We calculated the density of states near the Fermi level, formation energy and mean nearest-neighbour distance for 13 crystals that contain vanadium, using LDA in VASP, and collected the results in the table that follows.

```
crystal           DOS within 0.2 eV of the Fermi level (states/eV per atom)  formation energy (eV/atom)  mean nearest-neighbour distance (Å)
CaVPbO4 (I4mm)                                                          0.3                      −2.562                                2.037
VCrO4 (Cmmm)                                                            0.4                      −2.514                                1.882
VIrO4 (Cmmm)                                                            0.5                      −1.954                                1.903
V3CN2 (R32)                                                             0.6                      −1.138                                2.043
VMoN2 (P-6m2)                                                           0.4                      −1.074                                2.073
VCo2MoP4 (P-6m2)                                                        0.4                      −0.793                                2.265
VNi3Si3Ge (Pm)                                                          0.5                      −0.414                                2.318
TiVGe2 (P-6m2)                                                          0.7                      −0.366                                2.591
V6BiN2 (P312)                                                           0.9                      −0.328                                2.062
ScTaV2Re2 (Imm2)                                                        0.5                      −0.280                                2.671
VCoTe4 (Cmmm)                                                           1.0                      −0.114                                2.516
ScTi6V (P-6m2)                                                          1.1                       0.097                                2.801
VSnPbC (P3m1)                                                           0.9                       0.832                                2.188
```

Of all the crystals here, the density of states near the Fermi level is highest for ScTi6V (1.1 states/eV per atom) and lowest for CaVPbO4 (0.3 states/eV per atom). There is a tendency here: where the density of states near the Fermi level is higher, the formation energy is usually higher too. Compare VIrO4 with VCo2MoP4. The density of states near the Fermi level is higher for VIrO4 (0.5 states/eV per atom against 0.4 states/eV per atom), but the formation energy of VIrO4 is lower (−1.954 eV/atom against −0.793 eV/atom). The mean density of states near the Fermi level is 0.4 states/eV per atom for the 3 crystals that contain oxygen and 0.7 states/eV per atom for all the rest.